Table of distance to the site's neighbours and change in volume per atom for point defects in crystals that contain chlorine

For 7 point defects in crystals that contain chlorine, the distance to the site's neighbours and change in volume per atom were calculated with MACE-MPA-0 in MACE 0.3.16 and are given in the table.

| crystal | crystal structure | defect | mean distance to neighbours (Å) | change in volume (%) |
|---|---|---|---|---|
| Li6NiCl8 | Fm-3m | 16.7% Zn | 2.71 | 18.7 |
| Mg2PCl | P-6m2 | O-doped, cell of 32 atoms | 2.13 | -3.1 |
| Sc2BiClO4 | P4/mmm | 6.25% P | 2.45 | 7.1 |
| CoCl2 | I-42d | Ga-doped, cell of 30 atoms | 2.23 | -0.1 |
| Cs2SnCl6 | Fm-3m | Al-doped, cell of 36 atoms | 2.37 | -0.1 |
| Cu4I3Cl | P-42m | 8.33% S, −1% biaxial strain in the (001) plane | 2.17 | 0.0 |
| CuCl | zinc blende | S-doped, cell of 32 atoms | 2.18 | -0.6 |

- Of all entries, Li6NiCl8 with 16.7% Zn has the largest distance to the site's neighbours, at 2.71 Å, and O-doped Mg2PCl the smallest, at 2.13 Å.
- As a rule, a larger distance to the site's neighbours goes with a larger change in volume per atom, though not in every case.
- Ga-doped CoCl2 and Cu4I3Cl with 8.33% S do not fit. The distance to the site's neighbours is larger for Ga-doped CoCl2 (2.23 Å against 2.17 Å), while the change in volume per atom of Ga-doped CoCl2 is smaller (-0.1 % against 0.0 %).